Below are calculated values for 6 crystals that contain selenium. The table gives the density of states near the Fermi level and density, computed with r2SCAN in VASP. The mean atomic mass is not a result of the calculations. It follows from the formula.

```json
[
  {"crystal": "Zr2SeS (Imm2)", "mean atomic mass (u)": 73.4, "DOS within 0.2 eV of the Fermi level (states/eV per atom)": 0.08, "density (g/cm³)": 6.40},
  {"crystal": "InSe (NiAs type)", "mean atomic mass (u)": 96.9, "DOS within 0.2 eV of the Fermi level (states/eV per atom)": 0.35, "density (g/cm³)": 6.33},
  {"crystal": "GaAgTeSe (P4mm)", "mean atomic mass (u)": 96.0, "DOS within 0.2 eV of the Fermi level (states/eV per atom)": 0.38, "density (g/cm³)": 6.72},
  {"crystal": "KTaSe3 (cubic perovskite)", "mean atomic mass (u)": 91.4, "DOS within 0.2 eV of the Fermi level (states/eV per atom)": 0.38, "density (g/cm³)": 5.77},
  {"crystal": "Cu3BiSe4 (C2/m)", "mean atomic mass (u)": 89.4, "DOS within 0.2 eV of the Fermi level (states/eV per atom)": 0.40, "density (g/cm³)": 7.23},
  {"crystal": "BiSe (rock salt)", "mean atomic mass (u)": 144.0, "DOS within 0.2 eV of the Fermi level (states/eV per atom)": 0.74, "density (g/cm³)": 8.34}
]
```

The highest density belongs to BiSe, at 8.34 g/cm³. The lowest belongs to KTaSe3, at 5.77 g/cm³. In general, a higher density goes with a higher density of states near the Fermi level. An exception to the trend: Zr2SeS has a higher density than KTaSe3 (6.40 g/cm³ against 5.77 g/cm³), but a lower density of states near the Fermi level (0.08 states/eV per atom against 0.38 states/eV per atom). With almost equal densities (6.40 g/cm³ and 6.33 g/cm³), Zr2SeS and InSe still differ clearly in density of states near the Fermi level: 0.08 states/eV per atom against 0.35 states/eV per atom.